Runs in UPET with PET-MAD-S 1.6+D3(BJ) gave the formation energy, Poisson's ratio and Young's modulus of the 8 crystals that contain selenium listed in the table.

| crystal | formation energy (eV/atom) | Poisson's ratio | Young's modulus (GPa) |
|---|---|---|---|
| Sb4TeSeS2I4 (Pm) | -0.481 | 0.283 | 25.61 |
| Bi2Sb4Te3Se6 (C2/m) | -0.261 | 0.279 | 47.29 |
| In4Se3S (Cm) | -0.691 | 0.274 | 41.02 |
| In3TeSeS (Cm) | -0.615 | 0.269 | 34.57 |
| SiSnSe3S (P3m1) | -0.399 | 0.269 | 51.38 |
| Bi4Te3SeS2 (Cm) | -0.406 | 0.245 | 50.17 |
| Hf2Se3S (P-3m1) | -1.634 | 0.227 | 56.45 |
| MoTeSe (C2/m) | -0.519 | 0.200 | 65.37 |

Crystals with a higher Poisson's ratio mostly had a lower Young's modulus. One case ran the other way: Bi2Sb4Te3Se6, with the higher Poisson's ratio (0.279 against 0.269 for In3TeSeS), had a Young's modulus of 47.29 GPa, higher than the 34.57 GPa of In3TeSeS.